Computed band gap, lattice parameter a and density for crystals of space group Fm-3m that contain chlorine

The band gap, lattice parameter a and density reported here for 11 crystals of space group Fm-3m that contain chlorine are calculated values. They were obtained with GPAW 26.7.0, using PBEsol. It is known that PBEsol usually gives band gaps smaller than those measured.

| crystal | band gap (eV) | a (Å) | density (g/cm³) |
|---|---|---|---|
| Rb2MoCl6 | 0.0 | 9.876 | 3.31 |
| K2GaCuCl6 | 0.0 | 9.693 | 3.09 |
| K2GaAuCl6 | 0.0 | 10.020 | 3.68 |
| K2GaAgCl6 | 0.6 | 9.990 | 3.12 |
| K2ReCl6 | 0.7 | 9.748 | 3.42 |
| Rb2TlSbCl6 | 1.1 | 11.110 | 3.44 |
| CsGaCl3 | 1.2 | 10.345 | 3.71 |
| Cs2GeCl6 | 2.1 | 10.164 | 3.49 |
| K2NaSbCl6 | 3.0 | 10.565 | 2.45 |
| K3GaCl6 | 3.4 | 10.456 | 2.32 |
| Li6CdCl8 | 4.1 | 10.290 | 2.67 |

The largest lattice parameter a in the table is found for Rb2TlSbCl6, at 11.110 Å, and the smallest for K2GaCuCl6, at 9.693 Å. Where the lattice parameter a is larger, the band gap is mostly larger too. An exception to this trend is Rb2TlSbCl6: its lattice parameter a is larger than that of Li6CdCl8 (11.110 Å vs 10.290 Å), yet its band gap is smaller (1.1 eV vs 4.1 eV). Another deviation is observed for K2GaAuCl6 and K2ReCl6. The larger lattice parameter a is obtained for K2GaAuCl6 (10.020 Å, against 9.748 Å for K2ReCl6), but the band gap of K2GaAuCl6, 0.0 eV, is smaller than the value of 0.7 eV obtained for K2ReCl6. The lattice parameter a increases steadily in the series K2GaCuCl6 9.693 Å, K2GaAgCl6 9.990 Å, K2GaAuCl6 10.020 Å, where a single element is replaced by successively heavier members of its group.